### Overview of crystals that contain niobium with calculated elastic constant C11 and volume per atom

The table lists the elastic constant C11 and volume per atom of 9 crystals that contain niobium, calculated with LDA in SIESTA.

| crystal | structure | C11 (GPa) | volume per atom (Å³) |
|---|---|---|---|
| NbN | WC type | 625 | 10.547 |
| ScNbSiGeO8 | I-4m2 | 400 | 10.577 |
| Nb4C3N | Pm-3m | 744 | 10.770 |
| NbC | rock salt | 760 | 10.890 |
| NbC | zinc blende | 305 | 13.687 |
| NbGe | rock salt | 405 | 17.410 |
| Nb3ReS8 | R3m | 217 | 17.498 |
| NbS2 | CdI2 type | 186 | 17.662 |
| TaNb3S8 | R3m | 198 | 18.091 |

The elastic constant C11 ranges from 186 GPa for NbS2 to 760 GPa for NbC (rock salt). In general, the elastic constant C11 falls as the volume per atom rises, although not in every case. The tendency does not hold between NbC (rock salt) and NbN: the volume per atom is 10.890 Å³ for NbC (rock salt) and 10.547 Å³ for NbN, but the elastic constant C11 is 760 GPa for NbC (rock salt) and 625 GPa for NbN, so NbC (rock salt) has the higher elastic constant C11. ScNbSiGeO8 and Nb4C3N have nearly the same volume per atom (10.577 Å³ and 10.770 Å³) but clearly different values of the elastic constant C11 (400 GPa and 744 GPa). The 3 crystals that contain sulfur have a mean elastic constant C11 of 200 GPa, the others a mean of 540 GPa.